In the table that follows, 17 films with (11-20) faces that contain arsenic are listed together with their electron affinity, ionisation energy, surface energy and band gap. These values were not measured but calculated, with PBEsol in Quantum ESPRESSO 7.5.

```
crystal             crystal structure    film  electron affinity (eV)  ionisation energy (eV)  surface energy (J/m²)  band gap (eV)
GaIn4Sb3As2(11-20)                R3m   8.9 Å                    3.91                     4.7                   0.44          0.781
Ga2SbAs(11-20)                    R3m   8.3 Å                    3.99                     4.7                   0.55          0.742
Al2Ga3SbAs4(11-20)                R3m   8.2 Å                    4.16                     5.0                   0.64          0.846
In5As3P2(11-20)                   R3m   8.5 Å                    4.04                     5.0                   0.57          0.989
GaAs(11-20)                  wurtzite  10.0 Å                    3.92                     5.1                   0.60          1.190
AlGa3As3P(11-20)                  R3m   6.0 Å                    4.99                     5.2                   0.80          0.197
Al3In2As5(11-20)                  R3m   6.2 Å                    4.89                     5.2                   0.70          0.306
GaIn2As2P(11-20)                 P3m1   4.2 Å                    3.66                     5.3                   0.50          1.597
Ga2In3As3P2(11-20)                R3m   4.1 Å                    3.69                     5.3                   0.52          1.597
ZnCdAsI(11-20)                    R3m   6.6 Å                    3.75                     5.3                   0.21          1.595
Al2GaSbAs2(11-20)                P3m1   4.1 Å                    3.75                     5.3                   0.54          1.587
Al2GaAs2P(11-20)                 P3m1   7.9 Å                    4.31                     5.4                   0.81          1.054
Al4GaAs2P3(11-20)                 R3m   7.9 Å                    4.39                     5.5                   0.87          1.097
Al4AsP3(11-20)                    R3m   5.9 Å                    5.24                     5.5                   0.99          0.276
AlAs(11-20)                  wurtzite   8.0 Å                    3.92                     5.5                   0.72          1.620
AlTlAsP(11-20)                   P3m1   4.1 Å                    3.92                     5.6                   0.48          1.716
PdAs2O6(11-20)                  P-31m   9.8 Å                    6.39                     6.6                   0.94          0.192
```

The values of the surface energy spanned the range between ZnCdAsI(11-20), with 0.21 J/m², and Al4AsP3(11-20), with 0.99 J/m². The electron affinity and the surface energy went largely together: a larger electron affinity usually came with a higher surface energy.

One exception was GaIn4Sb3As2(11-20): its electron affinity was larger than that of Ga2In3As3P2(11-20) (3.91 eV against 3.69 eV), yet its surface energy, 0.44 J/m², was lower than the 0.52 J/m² of Ga2In3As3P2(11-20). The 9 crystals that contain aluminium had a mean surface energy of 0.73 J/m², the others one of 0.54 J/m².